**Mean nearest-neighbour distance and work function of sheets that contain zirconium: calculated values**

I calculated the mean nearest-neighbour distance and work function of 16 sheets that contain zirconium with PBE+D3(BJ), using VASP, and the values are collected below.

| crystal | form | mean nearest-neighbour distance (Å) | work function (eV) |
|---|---|---|---|
| ZrCl | 2 layers | 2.6277 | 3.83 |
| ZrTe5 | single layer | 2.9000 | 4.34 |
| ZrHfNbTe6 | single layer | 2.8423 | 4.61 |
| ZrTiTe4 | 3 layers | 2.7955 | 4.88 |
| ZrHfTe2Se2 | 2 layers | 2.7383 | 4.90 |
| ZrHf2Te3Se3 | 2 layers | 2.7332 | 4.92 |
| ZrTiPTe2 | 2 layers | 2.6428 | 4.94 |
| ZrTeSe | 2 layers | 2.7529 | 5.02 |
| ZrHf3TeSe7 | 2 layers | 2.6803 | 5.06 |
| ZrTiSe2S2 | single layer | 2.4990 | 5.41 |
| ZrTiSn2Se8 | single layer | 2.6461 | 5.66 |
| ZrSe2 | 5 layers | 2.7056 | 5.68 |
| Zr2Sn2Se7S | single layer | 2.6516 | 5.83 |
| ZrMo2S6 | single layer | 2.4266 | 5.94 |
| ZrSnSe2S2 | 3 layers | 2.5836 | 6.08 |
| ZrMoS4 | 2 layers | 2.4464 | 6.15 |

The mean nearest-neighbour distance and the work function tend to run against each other: a larger mean nearest-neighbour distance mostly comes with a smaller work function. One exception is ZrTeSe: its mean nearest-neighbour distance is larger than that of ZrCl (2.7529 Å against 2.6277 Å), yet its work function is larger (5.02 eV against 3.83 eV). ZrCl and ZrTiSn2Se8 are almost equal in mean nearest-neighbour distance, at 2.6277 Å and 2.6461 Å. Their work functions, 3.83 eV and 5.66 eV, are clearly apart. The largest work function I found is that of ZrMoS4 (6.15 eV). The smallest work function is that of ZrCl (3.83 eV). The 5 crystals that contain sulfur have a mean work function of 5.88 eV, the others one of 4.89 eV.